Computed formation energy and mean nearest-neighbour distance for a set of crystals of four elements

The following data cover 11 crystals of four elements. For each crystal they give the formation energy and mean nearest-neighbour distance, calculated with MACE-MPA-0+D3(BJ) in MACE 0.3.16.

| crystal | structure | formation energy (eV/atom) | mean nearest-neighbour distance (Å) |
|---|---|---|---|
| InSbTe2S | R3m | -0.29 | 2.85 |
| Al6Sb2As3P | Cm | -0.32 | 2.44 |
| ZrHfTi2Se8 | Pmm2 | -1.09 | 2.54 |
| KLaAu4O8 | I-4 | -1.13 | 2.11 |
| ScNbN2O | Cmmm | -1.83 | 1.95 |
| Sr2CuBrO2 | R-3m | -2.27 | 2.25 |
| RbLiTa2O6 | Amm2 | -2.79 | 2.03 |
| Zr2HfGeO8 | P2/m | -3.13 | 2.02 |
| LaScTa2O8 | C2 | -3.37 | 1.98 |
| ZrHfTi2O8 | I-4 | -3.44 | 1.90 |
| LaLuSc2O6 | R3 | -3.78 | 2.11 |

The data show a tendency for the mean nearest-neighbour distance and the formation energy to move together. A crystal with a larger mean nearest-neighbour distance mostly has a higher formation energy. LaLuSc2O6 runs against this tendency when compared with ScNbN2O. Its mean nearest-neighbour distance is larger, with 2.11 Å as opposed to 1.95 Å. Its formation energy, however, is lower, with -3.78 eV/atom as opposed to -1.83 eV/atom. A mean formation energy of -2.72 eV/atom is found for the 8 crystals that contain oxygen. The other crystals give a mean of -0.57 eV/atom.